Notes on point defects in crystals that contain sulfur: maximum gap near the Fermi level and substitution energy

This table lists the maximum gap near the Fermi level and substitution energy of 14 point defects in crystals that contain sulfur. All values were calculated with r2SCAN+D3(BJ) in VASP.

| crystal | crystal structure | defect | max. gap near the Fermi level (eV) | substitution energy (eV) |
|---|---|---|---|---|
| SnSeS | P3m1 | Br-doped, cell of 27 atoms | 1.25 | 0.0 |
| MoS2 | P6_3/mmc | Cr-doped, cell of 24 atoms | 0.65 | 1.2 |
| WS2 | R3m | P-doped, cell of 36 atoms | 0.99 | 1.8 |
| Pt2Sn3S10 | C2/m | Br-doped, cell of 45 atoms | 1.43 | 0.5 |
| Zn2In2S5 | R3m | Br-doped, cell of 36 atoms | 0.46 | 0.7 |
| WMo3S8 | Pmm2 | As-doped, cell of 24 atoms | 0.60 | 2.0 |
| HfSnS4 | P3m1 | Cl-doped, cell of 24 atoms | 1.48 | 0.1 |
| AlGa7Se5S3 | P3m1 | In-doped, cell of 48 atoms | 1.56 | 0.1 |
| Zr2HfS6 | P-3m1 | Ti-doped, cell of 36 atoms | 1.00 | 1.2 |
| In2SeS | R3m | Sb-doped, cell of 32 atoms | 0.55 | 2.4 |
| Ga4Te3S | Cm | Zn-doped, cell of 32 atoms | 0.74 | 0.6 |
| Sb2S3 | Pnma | Si-doped, cell of 40 atoms | 0.81 | 3.3 |
| PtSnSe2S2 | P3m1 | Ga-doped, cell of 24 atoms | 0.60 | 0.3 |
| ZrTiSe2S2 | P3m1 | Br-doped, cell of 24 atoms | 0.31 | −0.2 |

Of all crystals here, Si-doped Sb2S3 has the highest substitution energy: 3.3 eV. Br-doped ZrTiSe2S2 has the lowest substitution energy: −0.2 eV. There is no clear link between the maximum gap near the Fermi level and the substitution energy here. The mean substitution energy is 0.2 eV for the 4 crystals that contain tin. It is 1.3 eV for all the others. Each defect is neutral. Its energy is counted for atoms exchanged with the pure elements.